Listed: band gap, volume per atom, effective hole mass and formation energy of 9 crystals of four elements. All values were calculated with r2SCAN in the unnamed plane-wave code.

| crystal | structure | band gap (eV) | volume per atom (Å³) | hole mass (mₑ) | formation energy (eV/atom) |
|---|---|---|---|---|---|
| ZnInAsSe | R3m | 0.615 | 25.8 | 0.1 | -0.57 |
| MgCd2Hg3S6 | Cm | 0.761 | 25.2 | 0.3 | -0.66 |
| Mg2Zn4Te3S3 | Cm | 1.236 | 25.2 | 0.4 | -0.89 |
| Ba3In2S3O3 | Imm2 | 1.029 | 23.5 | 1.1 | -1.92 |
| Ga3In2As2P3 | R3m | 0.588 | 23.4 | 0.2 | -0.41 |
| Na2BeSnS4 | I-4 | 2.898 | 22.5 | 0.7 | -1.06 |
| Al3BAsP3 | Pmm2 | 1.092 | 18.7 | 0.3 | -0.44 |
| Ca3MgC4N8 | R-3m | 4.003 | 13.5 | 0.9 | -0.96 |
| MgZnH3F | Amm2 | 2.078 | 9.8 | 0.7 | -0.83 |

As a rule, the effective hole mass rises with the band gap in this table. Na2BeSnS4 and Ba3In2S3O3 run against this. Na2BeSnS4 has the larger band gap (2.898 eV against 1.029 eV), but its effective hole mass, 0.7 mₑ, is smaller than the 1.1 mₑ of Ba3In2S3O3. Ca3MgC4N8 has the largest band gap (4.003 eV) and Ga3In2As2P3 the smallest band gap (0.588 eV).